### Computed elastic constant C33, Poisson's ratio and density for crystals of three elements

Take 9 crystals of three elements. Their elastic constant C33, Poisson's ratio and density, as listed below, were obtained from SevenNet-0 calculations in SevenNet 0.13.0.

| crystal | C33 (GPa) | Poisson's ratio | density (g/cm³) |
|---|---|---|---|
| TiSn3Se8 (R-3m) | 44.3 | 0.3045 | 5.3 |
| In3Sb2P (I-4m2) | 55.8 | 0.3570 | 5.2 |
| GaAlAs2 (I-42d) | 92.1 | 0.2929 | 4.3 |
| ZrPbN2 (R-3m) | 204.0 | 0.3505 | 8.9 |
| MnCoNi6 (P4/mmm) | 237.2 | 0.3427 | 8.8 |
| Ta5RuW4 (P4/mmm) | 291.8 | 0.4218 | 17.1 |
| CaTa2O6 (P4_2/mnm) | 344.0 | 0.3198 | 7.1 |
| Nb6CN2 (P312) | 368.1 | 0.3806 | 7.9 |
| MnFeCo2 (P4mm) | 432.3 | 0.3798 | 9.1 |

Put the Poisson's ratio next to the density. Where the Poisson's ratio is higher, the density is mostly higher as well. Not every pair follows this. For In3Sb2P, the Poisson's ratio is 0.3570, above the 0.3427 of MnCoNi6. But the density of In3Sb2P is 5.2 g/cm³, which is lower than the 8.8 g/cm³ of MnCoNi6. Likewise for Nb6CN2 compared with ZrPbN2. The higher Poisson's ratio belongs to Nb6CN2, with 0.3806 against 0.3505. Its density should then follow the tendency. Instead it is lower, with 7.9 g/cm³ against 8.9 g/cm³ for ZrPbN2. Ta5RuW4 has the highest Poisson's ratio here, 0.4218. GaAlAs2 has the lowest, 0.2929.